Crystals of the WC type that contain zirconium: lattice parameter c and mean nearest-neighbour distance

We calculate the lattice parameter c and mean nearest-neighbour distance of 7 crystals of the WC type that contain zirconium with PET-MAD-S 1.6, running UPET 0.3.1, and collect the results in this table.

```
crystal  c (Å)  mean nearest-neighbour distance (Å)
ZrTi     4.906                                3.043
ZrC      2.957                                2.397
MgZr     5.467                                3.080
ZrHf     5.124                                3.166
ZrGa     4.609                                2.932
ZrAl     5.013                                2.975
YZr      5.366                                3.335
```

A larger lattice parameter c generally goes with a larger mean nearest-neighbour distance in this table. Compare MgZr with ZrHf: MgZr has a larger lattice parameter c (5.467 Å against 5.124 Å), and still its mean nearest-neighbour distance is smaller (3.080 Å against 3.166 Å). The table's largest mean nearest-neighbour distance belongs to YZr (3.335 Å), its smallest to ZrC (2.397 Å).